Work function and density of states near the Fermi level for a set of films with (001) faces

Consider 11 films with (001) faces. For each of them, work function and density of states near the Fermi level were calculated with RPBE, using SIESTA, and the results are collected in the table. These values were computed on structures relaxed beforehand with PBE.

| crystal | crystal structure | film | work function (eV) | DOS within 0.2 eV of the Fermi level (states/eV per atom) |
|---|---|---|---|---|
| HfC(001) | rock salt | 11.6 Å | 3.74 | 0.14 |
| InCd2Te3(001) | – | 9 Å, Cd at the surface | 4.19 | 0.38 |
| Al3Ag2(001) | C2/m | 10.0 Å | 3.92 | 0.40 |
| PdSe2(001) | Pa-3 | 9.4 Å | 4.70 | 0.41 |
| InTe(001) | – | 9 Å, In at the surface | 4.39 | 0.42 |
| HfN(001) | rock salt | 9.1 Å | 1.60 | 0.42 |
| HfAl2Pd3(001) | – | 7 Å, Hf at the surface | 3.08 | 0.47 |
| LaMnSi2(001) | Cmcm | 4.0 Å | 3.07 | 0.58 |
| Al2Co(001) | P2/m | 12.7 Å | 4.12 | 0.60 |
| MnSi(001) | P2_13 | 4.5 Å | 4.12 | 0.61 |
| FeNi(001) | Cccm | 3.7 Å | 3.47 | 1.23 |

No clear connection between work function and density of states near the Fermi level can be read from these values. If only the 3 crystals that contain hafnium are taken, the mean work function is 2.81 eV. Without them it is 4.00 eV.